**Results for crystals of space group P4/mmm that contain ruthenium: Debye temperature, heat capacity at 300 K and volume per atom**

For 9 crystals of space group P4/mmm that contain ruthenium, the Debye temperature, heat capacity at 300 K and volume per atom were calculated with PBEsol, using VASP, and are collected in the following table.

```
crystal,elastic Debye temperature (K),isobaric heat capacity at 300 K (J/(K·mol of atoms)),volume per atom (Å³)
TiRu2Si,557.5,22.48,13.1
CoRuSi2,503.2,23.01,11.4
TiRu6W,471.7,24.87,13.9
Al2RuOs,469.2,22.94,13.3
TaCo2Ru,465.3,24.32,12.5
ScTiRu2,448.4,23.59,14.9
PdRu,443.6,25.25,13.9
Ti2CuRu,405.6,24.21,14.0
Sc2CuRu,386.9,24.22,16.2
```

Of all crystals listed, Sc2CuRu has the largest volume per atom, at 16.2 Å³, and CoRuSi2 the smallest, at 11.4 Å³. A tendency can be seen for the volume per atom to be smaller where the Debye temperature is higher. An exception is seen with TiRu6W and TaCo2Ru: TiRu6W has the higher Debye temperature (471.7 K against 465.3 K), yet its volume per atom (13.9 Å³) is larger than that of TaCo2Ru (12.5 Å³).